## Computed values of band gap, electron affinity, ionisation energy and surface energy: films that contain oxygen

Values of band gap, electron affinity, ionisation energy and surface energy are given for 10 films that contain oxygen. All were calculated with PBEsol in CP2K.

| crystal | crystal structure | film | band gap (eV) | electron affinity (eV) | ionisation energy (eV) | surface energy (J/m²) |
|---|---|---|---|---|---|---|
| MgAlInO4(11-20) | R3m | 6.6 Å | 1.8 | 4.05 | 5.9 | 1.3 |
| GeO2(100) | rutile | 8.9 Å | 2.1 | 6.41 | 8.5 | 1.0 |
| ZrHfO4(010) | Pc | 10.1 Å | 3.5 | 3.68 | 7.1 | 1.9 |
| SnO2(100) | rutile | 4.8 Å | 1.8 | 6.13 | 8.0 | 1.2 |
| ZrTiO4(100) | I-4m2 | 3.9 Å | 3.7 | 3.52 | 7.2 | 0.7 |
| Zn2CdO3(010) | Imm2 | 15.0 Å | 0.5 | 5.62 | 6.2 | 1.0 |
| NbPO5(100) | P4/nmm | 6.5 Å | 2.6 | 5.47 | 8.1 | 1.1 |
| AlGaO3(11-20) | R3m | 9.2 Å | 2.2 | 4.74 | 6.9 | 1.6 |
| Bi2SeO2(101) | I4/mmm | 3.7 Å | 1.6 | 3.54 | 5.1 | 0.5 |
| MgO2(11-20) | R-3m | 4.8 Å | 1.7 | 2.57 | 4.3 | 1.7 |

The table shows a tendency for the ionisation energy to be higher in crystals whose electron affinity is larger. Against the trend, MgAlInO4(11-20), although its electron affinity (4.05 eV) is larger than that of ZrTiO4(100) (3.52 eV), has an ionisation energy of 5.9 eV, which is lower than the 7.2 eV of ZrTiO4(100). The electron affinity is largest for GeO2(100) (6.41 eV) and smallest for MgO2(11-20) (2.57 eV).